The table lists distance to the site's neighbours and change in volume per atom for 9 point defects in crystals that contain gallium, calculated with HSE06 in the unnamed plane-wave code.

```
crystal,crystal structure,defect,mean distance to neighbours (Å),change in volume (%)
GaCuO2,Pna2_1,"Ge-doped, cell of 32 atoms",1.78,1.2
YGaO3,P6_3cm,"Al-doped, cell of 30 atoms",1.90,-0.9
AlGa7N8,P3m1,3.57% Mg,2.03,0.4
GaN,wurtzite,12.5% Au,2.14,3.5
GaCuSe2,I-42d,"W-doped, cell of 40 atoms",2.43,1.8
Ga5Ni,I4/mcm,"Mn-doped, cell of 24 atoms",2.53,0.5
Ga2Mo2C,P6_3/mmc,"Ge-doped, cell of 40 atoms",2.87,-0.3
Nb2GaC,P6_3/mmc,"Al-doped, cell of 32 atoms",2.98,0.0
Ta2GaC,P6_3/mmc,"Pb-doped, cell of 32 atoms",3.01,1.7
```

The largest distance to the site's neighbours in the table belongs to Pb-doped Ta2GaC (3.01 Å), the smallest to Ge-doped GaCuO2 (1.78 Å). From these data, no systematic connection between distance to the site's neighbours and change in volume per atom can be stated. Averaged over the 3 crystals that contain carbon, the distance to the site's neighbours is 2.95 Å. Averaged over the rest, it is 2.13 Å.